## Computed volume per atom, minimum optical phonon frequency, maximum zone-centre phonon frequency without LO shift and density for crystals of three elements

Here we collect the volume per atom, minimum optical phonon frequency, maximum zone-centre phonon frequency without LO shift and density of 13 crystals of three elements. Every value was calculated with MACE-MPA-0, using MACE.

```
crystal    structure  volume per atom (Å³)  min. optical phonon at Γ (cm⁻¹)  max. phonon at Γ, no LO shift (cm⁻¹)  density (g/cm³)
Zr3Nb2O10       C2/m                 11.08                               68                                   588              6.2
CdNi2O4       spinel                 11.33                             -144                                   583              6.2
NiCuRu          I4mm                 12.27                              137                                   216             10.1
Si3PbC4         P3m1                 12.41                               91                                   784              5.7
ZrIn3N4        Pm-3m                 13.14                               79                                   387              7.8
Nb2SiC          Pmmn                 14.02                              -96                                   528              6.7
NiPtW2          C2/m                 14.67                               60                                   164             17.6
CoPt3Si8        Pmmm                 15.55                               50                                   343              7.7
LaRu3Si2      P6/mmm                 16.97                               63                                   377              8.1
CdAuSn      P6_3/mmc                 22.54                               18                                   121             10.5
In3Cu3Sb2       Pmm2                 22.93                               30                                   183              7.0
WSiO4          F-43m                 23.59                              -92                                  1014              3.2
ZnPb4Te5        C2/m                 33.12                              -63                                   126              7.7
```

As a rule of thumb, the density tends to be lower where the maximum zone-centre phonon frequency without LO shift is higher. There are exceptions. Not every crystal fits, though. NiCuRu has a higher maximum zone-centre phonon frequency without LO shift than ZnPb4Te5 (216 cm⁻¹ against 126 cm⁻¹), yet a higher density (10.1 g/cm³ against 7.7 g/cm³). On average, the density is 11.3 g/cm³ for the 3 crystals that contain nickel and 7.1 g/cm³ for the rest. Of all the crystals in the table, NiPtW2 has the highest density at 17.6 g/cm³, while WSiO4 has the lowest density at 3.2 g/cm³. The phonon table uses negative numbers for imaginary frequencies. Any such value shows that this form of the structure is not stable.